The following table gives 18 crystals of space group P4/mmm together with their volume per atom and density of states near the Fermi level, as obtained from PBE calculations run in VASP 6.6.1.

```
crystal    volume per atom (Å³)  DOS within 0.2 eV of the Fermi level (states/eV per atom)
MgFeO2                     10.2                                                       0.45
MgAlNi6C2                  10.9                                                       0.55
AlNi2Si                    11.6                                                       0.27
Mn3Co2Ni                   11.9                                                       0.78
SrNb2PbO6                  13.5                                                       0.32
CoMoSi4                    14.2                                                       0.36
Ca2TaSbO6                  14.3                                                       0.15
AlPt                       14.8                                                       0.35
BaYAg2O5                   14.8                                                       0.38
TiVAl2                     15.2                                                       0.78
NbRu                       16.0                                                       1.20
ScFe2CuS4                  16.1                                                       0.60
ZnAg                       16.1                                                       0.25
HgPt                       18.2                                                       0.28
WTeO2                      20.0                                                       0.14
InAg2Sn                    21.8                                                       0.37
Mg6InSn                    22.7                                                       0.42
ZnCdTe2                    26.6                                                       0.50
```

ZnCdTe2 stands out with the largest volume per atom in the table (26.6 Å³), while the smallest volume per atom belongs to MgFeO2 (10.2 Å³). If you compare the density of states near the Fermi level with the volume per atom crystal by crystal, no clear trend appears.

If we separate out the 3 crystals that contain nickel, their volume per atom averages 11.5 Å³, against 17.0 Å³ for the others. Compare NbRu and ScFe2CuS4. Their volume per atom is very similar, 16.0 Å³ against 16.1 Å³, while the density of states near the Fermi level is 1.20 states/eV per atom for NbRu and 0.60 states/eV per atom for ScFe2CuS4.